## Calculated electron affinity, minimum direct gap and ionisation energy for sheets that contain tungsten

The 6 sheets that contain tungsten in this table are compared by electron affinity, minimum direct gap and ionisation energy. The calculations used r2SCAN+rVV10 and were run in VASP 6.6.1. The crystal structures were relaxed beforehand with PBE+D3(BJ).

```
crystal                   form  electron affinity (eV)  minimum direct gap (eV)  ionisation energy (eV)
WS2      turned 180°, S over W                   3.977                      2.0                   5.455
WMoO4             single layer                   5.644                      1.9                   6.895
WMoS4                 2 layers                   4.199                      1.8                   5.560
WSe2                  2 layers                   3.784                      1.7                   5.170
W2TeSe3               2 layers                   3.502                      1.4                   4.636
WMoSe4                3 layers                   4.044                      1.3                   5.136
```

WMoO4 has the largest electron affinity in the table (5.644 eV). The smallest electron affinity is found for W2TeSe3 (3.502 eV). Sorted by ionisation energy, the crystals fall roughly into the same order by electron affinity. A higher ionisation energy usually comes with a larger electron affinity. WS2 and WMoSe4 run against this tendency. Although the ionisation energy of WS2 is higher, 5.455 eV as against 5.136 eV, its electron affinity (3.977 eV) is smaller than that of WMoSe4 (4.044 eV). Averaged over the 3 crystals that contain molybdenum, the electron affinity is 4.629 eV, compared with 3.754 eV for the rest.